## Calculated mean nearest-neighbour distance and density for elemental crystals

In this exercise we look at 10 elemental crystals. Their mean nearest-neighbour distance and density were calculated with PBE+D3, using CP2K, and are listed in the table.

| crystal | mean nearest-neighbour distance (Å) | density (g/cm³) |
|---|---|---|
| Au (bcc) | 2.8285 | 18.8 |
| Hg (P6/mmm) | 3.1898 | 11.7 |
| Cd (hcp) | 2.9655 | 8.4 |
| Sn (R-3m) | 3.0947 | 6.7 |
| Sn (Pm-3m) | 3.0935 | 6.7 |
| As (bcc) | 2.8954 | 6.7 |
| Te (P4/mmm) | 3.1611 | 6.6 |
| In (Cmce) | 2.8926 | 6.4 |
| As (C2/m) | 2.7168 | 6.2 |
| I (Fmmm) | 3.2153 | 5.0 |

At the top of the range of mean nearest-neighbour distance is I with 3.2153 Å. At the bottom is As (C2/m) with 2.7168 Å. For these crystals, the density does not follow the mean nearest-neighbour distance in any clear way.